## Sulfur-doped crystals: maximum gap near the Fermi level and distance to the site's neighbours

Listed here are 11 sulfur-doped crystals together with their maximum gap near the Fermi level and distance to the site's neighbours, each obtained from an LDA calculation in VASP 6.6.1.

| crystal | crystal structure | defect | max. gap near the Fermi level (eV) | mean distance to neighbours (Å) |
|---|---|---|---|---|
| Si5GeN8 | Pm | S-doped, cell of 42 atoms | 3.515 | 2.1101 |
| RbKIBr | R3m | S-doped, cell of 28 atoms | 3.356 | 3.2501 |
| Si3N4 | P6_3/m | S-doped, cell of 28 atoms | 3.101 | 2.1414 |
| Mg2SiSnN4 | I-4 | S-doped, cell of 32 atoms | 1.832 | 2.1814 |
| Al4AsP3 | Pm | S-doped, cell of 32 atoms | 1.529 | 2.4269 |
| ScAlInN3 | P3m1 | S-doped, cell of 24 atoms | 1.489 | 2.3467 |
| Al2AsP | R3m | S-doped, +1.5% biaxial strain in the (0001) plane, cell of 28 atoms | 1.206 | 2.4391 |
| BiSbTeSe2 | – | S-doped, sheet, cell of 20 atoms | 0.839 | 2.6898 |
| MgZn4CdO6 | P3m1 | S-doped, cell of 36 atoms | 0.606 | 2.2693 |
| AlBAs2 | R3m | S-doped, cell of 28 atoms | 0.433 | 1.9887 |
| AlSb | wurtzite | S-doped, +2.25% biaxial strain in the (0001) plane, cell of 36 atoms | 0.236 | 2.5199 |

Among these crystals, S-doped Si5GeN8 has the largest maximum gap near the Fermi level, at 3.515 eV, and S-doped AlSb the smallest, at 0.236 eV. No clear connection between the maximum gap near the Fermi level and the distance to the site's neighbours can be seen among these crystals. Among the 3 crystals that contain silicon, the maximum gap near the Fermi level averages 2.816 eV, while the others average 1.212 eV.